Listed below are the maximum zone-centre phonon frequency without LO shift, band gap and mean nearest-neighbour distance of 11 crystals of space group R3m that contain antimony, as calculated with PBE+D3(BJ) in VASP. Mean atomic masses are derived from the formulas and do not come from the calculations.

<table>
<tr><th>crystal</th><th>mean atomic mass (u)</th><th>max. phonon at Γ, no LO shift (cm⁻¹)</th><th>band gap (eV)</th><th>mean nearest-neighbour distance (Å)</th></tr>
<tr><td>SnPbSb2</td><td>142</td><td>193.73</td><td>0.0</td><td>2.863</td></tr>
<tr><td>InAlSb2</td><td>96</td><td>310.86</td><td>0.4</td><td>2.705</td></tr>
<tr><td>Al2SbAs</td><td>63</td><td>361.14</td><td>0.5</td><td>2.514</td></tr>
<tr><td>SiPbSb2</td><td>120</td><td>371.37</td><td>0.0</td><td>2.682</td></tr>
<tr><td>GaInSb2</td><td>107</td><td>207.79</td><td>0.0</td><td>2.704</td></tr>
<tr><td>LiSbNF</td><td>40</td><td>544.43</td><td>1.4</td><td>2.015</td></tr>
<tr><td>GaSbTe2S</td><td>96</td><td>232.63</td><td>0.0</td><td>2.774</td></tr>
<tr><td>Mg2SbI</td><td>74</td><td>300.82</td><td>0.3</td><td>2.763</td></tr>
<tr><td>GaSbTeSe2</td><td>95</td><td>204.88</td><td>0.0</td><td>2.762</td></tr>
<tr><td>Bi2Sb2Se3S3</td><td>99</td><td>257.79</td><td>0.3</td><td>2.784</td></tr>
<tr><td>SbAsTe2S</td><td>97</td><td>213.60</td><td>0.3</td><td>2.831</td></tr>
</table>

At the top end of the maximum zone-centre phonon frequency without LO shift range stands LiSbNF with 544.43 cm⁻¹. The bottom end is SnPbSb2 with 193.73 cm⁻¹. Crystals with a larger mean nearest-neighbour distance mostly have a lower maximum zone-centre phonon frequency without LO shift, though not every pair follows this. For Mg2SbI and GaInSb2 the tendency is reversed: mean nearest-neighbour distance 2.763 Å against 2.704 Å, maximum zone-centre phonon frequency without LO shift 300.82 cm⁻¹ against 207.79 cm⁻¹, so Mg2SbI has the larger mean nearest-neighbour distance but the higher maximum zone-centre phonon frequency without LO shift. For the crystals that contain gallium, 3 in number, the mean maximum zone-centre phonon frequency without LO shift is 215.10 cm⁻¹. The rest come to 319.22 cm⁻¹. A close match in mean nearest-neighbour distance does not mean a close match in maximum zone-centre phonon frequency without LO shift. SiPbSb2 has 2.682 Å and GaInSb2 2.704 Å, yet the maximum zone-centre phonon frequency without LO shift is 371.37 cm⁻¹ for the one and 207.79 cm⁻¹ for the other.